Using SIESTA 5.4.2 with PBEsol+D3(BJ), we computed the volume per atom, minimum direct gap and density of 14 crystals of three elements, and the table reports the results. The column for the mean atomic mass is derived from the formula rather than from the calculations.

\begin{tabular}{lrrrrr}
\hline
crystal & structure & volume per atom (Å³) & minimum direct gap (eV) & mean atomic mass (u) & density (g/cm³) \\
\hline
SrSi6N8 & Imm2 & 11.6 & 3.376 & 24.55 & 3.51 \\
CdH2O2 & P-3m1 & 9.2 & 2.061 & 29.28 & 5.26 \\
Ca2ZnN2 & I4/mmm & 15.1 & 0.919 & 34.71 & 3.82 \\
GaBP2 & P-4m2 & 15.4 & 0.639 & 35.62 & 3.84 \\
AlInO3 & P6\_3/mmc & 10.9 & 2.576 & 37.96 & 5.77 \\
ZnHgF4 & Cmmm & 13.9 & 1.742 & 56.99 & 6.82 \\
LaSO & Cmce & 18.5 & 1.882 & 62.32 & 5.59 \\
CdSnO2 & P2\_1/m & 16.6 & 0.983 & 65.78 & 6.59 \\
LaLuO3 & P2\_1/m & 13.9 & 4.004 & 72.38 & 8.64 \\
KBiS2 & R-3m & 25.9 & 1.726 & 78.05 & 5.01 \\
HgAl2Se4 & I-4 & 24.1 & 1.732 & 81.49 & 5.61 \\
CaMg2Bi2 & P-3m1 & 28.4 & 0.619 & 101.33 & 5.92 \\
Cd2TeSe & P-4m2 & 29.7 & 0.639 & 107.85 & 6.04 \\
Au4SO & P-43m & 19.6 & 1.298 & 139.32 & 11.81 \\
\hline
\end{tabular}

Among these crystals, LaLuO3 has the largest minimum direct gap, 4.004 eV, and CaMg2Bi2 the smallest, 0.619 eV. As a rule, though not without exceptions, the crystals with the larger minimum direct gaps show the smaller volumes per atom. Compared with GaBP2, KBiS2 has a larger minimum direct gap (1.726 eV versus 0.639 eV) but a volume per atom that is larger (25.9 Å³ versus 15.4 Å³), contrary to the general tendency. A similar minimum direct gap does not imply a similar volume per atom, as ZnHgF4 and HgAl2Se4 show: 1.742 eV and 1.732 eV in minimum direct gap, but 13.9 Å³ and 24.1 Å³ in volume per atom.